## Calculated maximum shift of a host atom and outward shift of the neighbours of point defects in crystals that contain aluminium

Below are 15 point defects in crystals that contain aluminium. Their maximum shift of a host atom and outward shift of the neighbours come from MACE-MPA-0 calculations run in MACE 0.3.16.

```
crystal,crystal structure,defect,max. shift of a host atom (Å),mean outward shift of neighbours (Å)
Al4GaAs2P3,Imm2,"Al vacancy (next to 2 As and 2 P), cell of 29 atoms",0.48,-0.254
AlBSb2,R3m,"Al vacancy, cell of 27 atoms",0.46,-0.300
Zn2Al3InO8,Cm,"Al vacancy (site 1 of 3), cell of 27 atoms",0.39,0.203
Ca4Al6O13,I-43m,"O vacancy (4-fold site), cell of 45 atoms",0.27,0.273
Al3InO6,R3,"Al-on-In antisite, cell of 40 atoms",0.23,-0.166
Sr3TaAl3Si2O14,P321,"O vacancy (next to 1 Al and 1 Ta), cell of 45 atoms",0.22,-0.081
CrAl3O6,R3,"Al vacancy (site 1 of 3), cell of 39 atoms",0.19,0.155
Ti3Al4Co,P3m1,"Co-on-Ti antisite (site 2 of 3), cell of 32 atoms",0.12,-0.054
TiAlWC,R3m,"C vacancy, cell of 27 atoms",0.08,-0.034
Al6GaAs2P5,R3m,"As-on-P antisite (site 1 of 5), cell of 42 atoms",0.08,0.066
Zn2Al5,C2/m,"Al vacancy (next to 10 Al and 2 Zn), cell of 34 atoms",0.07,-0.050
Al2GaInO6,R3,"Al-on-Ga antisite, cell of 40 atoms",0.07,-0.059
AlAg,R-3m,"Ag vacancy, cell of 31 atoms",0.06,-0.051
HfAl,P4/mmm,"Al vacancy, cell of 31 atoms",0.05,0.005
AlRu,CsCl type,"Ru vacancy, cell of 31 atoms",0.02,0.013
```

There is no clear connection here between the outward shift of the neighbours and the maximum shift of a host atom. The maximum shift of a host atom ranges from 0.02 Å for the Ru vacancy in AlRu up to 0.48 Å for the Al vacancy in Al4GaAs2P3.